The table lists the mean nearest-neighbour distances of 9 crystals of space group P3m1, calculated with PBE in VASP. Unlike the other columns, the mean atomic mass is not calculated but taken from the formula.

```
crystal,mean atomic mass (u),mean nearest-neighbour distance (Å)
Zn2Cd3HgTe6,119.5,2.7755
Zn4Hg4SeS7,85.5,2.4541
CoNiPI,68.9,2.2366
ZrHfMoN3,67.9,2.2151
LaNdO3,66.2,2.3979
SnC,65.4,2.2011
Si6GePb,56.0,2.4161
ZrNb3Mo2N6,53.8,2.2145
SiGe2C,46.3,2.1277
```

With 2.7755 Å, Zn2Cd3HgTe6 has the largest mean nearest-neighbour distance in the table, while SiGe2C has the smallest, 2.1277 Å. Crystals with a larger mean nearest-neighbour distance mostly also have a higher mean atomic mass. The trend is broken by Si6GePb and ZrHfMoN3. With 2.4161 Å, Si6GePb has a larger mean nearest-neighbour distance than ZrHfMoN3 with 2.2151 Å, but the mean atomic mass of Si6GePb (56.0 u) is lower than that of ZrHfMoN3 (67.9 u).

Not all of these crystals are necessarily possible to make, and this is not shown by calculations of this kind. Some exist only on paper.